## Calculated Poisson's ratio and birefringence of crystals of three elements

The 12 crystals of three elements in the following table are characterised by their Poisson's ratio and birefringence, each value being the result of a calculation with LDA in VASP 6.6.1.

| crystal | structure | Poisson's ratio | birefringence, extraordinary less ordinary index |
|---|---|---|---|
| Sc2ZnO4 | spinel | 0.30 | 0.000 |
| SrMgO2 | R-3m | 0.28 | 0.003 |
| Cs3KCl4 | Im-3m | 0.26 | 0.000 |
| ZnCd3Te4 | P-43m | 0.34 | 0.000 |
| CaZrO3 | P3m1 | 0.36 | -0.067 |
| CaClF | P4/nmm | 0.28 | -0.034 |
| MgSnO3 | R-3 | 0.28 | -0.091 |
| CsK3Cl4 | Im-3m | 0.26 | 0.000 |
| LuTaO4 | I-4m2 | 0.39 | -0.102 |
| BaZrO3 | cubic perovskite | 0.25 | 0.000 |
| MgBe2N2 | P-3m1 | 0.15 | 0.070 |
| Ca2ZnO3 | P-3m1 | 0.33 | -0.043 |

The Poisson's ratios range from 0.15 for MgBe2N2 up to 0.39 for LuTaO4. The Poisson's ratio and the birefringence tend to run in opposite directions: where the Poisson's ratio is higher, the birefringence is mostly lower.

The tendency does not hold everywhere. Compared with MgSnO3, ZnCd3Te4 has the higher Poisson's ratio (0.34 against 0.28) but a birefringence that is higher, 0.000 against -0.091. Averaged over the 3 crystals that contain magnesium, the Poisson's ratio comes to 0.24, compared with 0.31 for the remainder.